Crystals that contain sulfur: bulk modulus, elastic constant C44 and band gap

The table lists the bulk modulus, elastic constant C44 and band gap of 14 crystals that contain sulfur, all calculated with PBEsol in the unnamed plane-wave code.

| crystal | bulk modulus (GPa) | C44 (GPa) | band gap (eV) |
|---|---|---|---|
| Al2S3 (R-3c) | 102.8 | 52 | 2.39 |
| Sr2VReS6 (Fm-3m) | 91.3 | 33 | 0.00 |
| In2FeS4 (spinel) | 79.9 | 39 | 0.00 |
| ZnCuAgGeS4 (I-4) | 78.0 | 38 | 0.31 |
| GeS (rock salt) | 72.1 | 36 | 0.00 |
| Zn3Hg2SeS4 (R3m) | 66.3 | 20 | 0.29 |
| SrCu2SiS4 (I-42m) | 65.8 | 26 | 1.32 |
| Sn3PbS4 (Pm-3m) | 62.3 | 19 | 0.00 |
| La2TeS2 (P-3m1) | 58.7 | 35 | 1.76 |
| MgHgS2 (P3m1) | 58.4 | 14 | 0.74 |
| MgCd5Se3S3 (P3m1) | 55.5 | 14 | 0.68 |
| Hg6TeSeS4 (P3m1) | 53.9 | 11 | 0.00 |
| InCdSbS (R3m) | 47.3 | 16 | 0.00 |
| Li3VS4 (P-43m) | 12.4 | 3 | 1.90 |

La2TeS2 and MgHgS2 have nearly the same bulk modulus (58.7 GPa and 58.4 GPa) but clearly different band gaps: 1.76 eV and 0.74 eV. For these crystals, knowing the bulk modulus says little about the band gap. Whether every one of these crystals can actually be made is not something these calculations can show. Some of them exist only on paper.